# Crystals that contain tellurium: calculated Debye temperature, formation energy and elastic constant C33

The following table gives calculated values for the Debye temperature, formation energy and elastic constant C33 of 8 crystals that contain tellurium. The calculations were carried out in UPET 0.3.1 with PET-OMAD-S.

| crystal | structure | elastic Debye temperature (K) | formation energy (eV/atom) | C33 (GPa) |
|---|---|---|---|---|
| NaLiSc2Te4 | P4/mmm | 263.9 | -1.05 | 139.02 |
| TlBiTeSe | R3m | 154.3 | -0.35 | 39.94 |
| ZnHg3Te4 | P-4m2 | 144.6 | -0.19 | 55.51 |
| Ga2CdTe4 | I-4 | 183.6 | -0.32 | 48.52 |
| Mg2Zn2TeS3 | P3m1 | 278.9 | -0.90 | 103.31 |
| ZnCdTe2 | R3m | 187.6 | -0.37 | 79.73 |
| Zn2Cd2Te3Se | R3m | 188.6 | -0.43 | 81.69 |
| MgZnTe2 | P3m1 | 194.0 | -0.59 | 77.29 |

There is a general tendency for the elastic constant C33 to be higher where the Debye temperature is higher. The trend does not hold for TlBiTeSe and ZnHg3Te4. Although the Debye temperature of TlBiTeSe is higher (154.3 K compared with 144.6 K), its elastic constant C33 of 39.94 GPa is lower than the 55.51 GPa of ZnHg3Te4. Among these crystals, the elastic constant C33 is highest for NaLiSc2Te4 and lowest for TlBiTeSe, with values of 139.02 GPa and 39.94 GPa respectively.

Not every crystal in this list is known to be makeable. Calculations of this kind cannot decide that, and some of these crystals exist only on paper.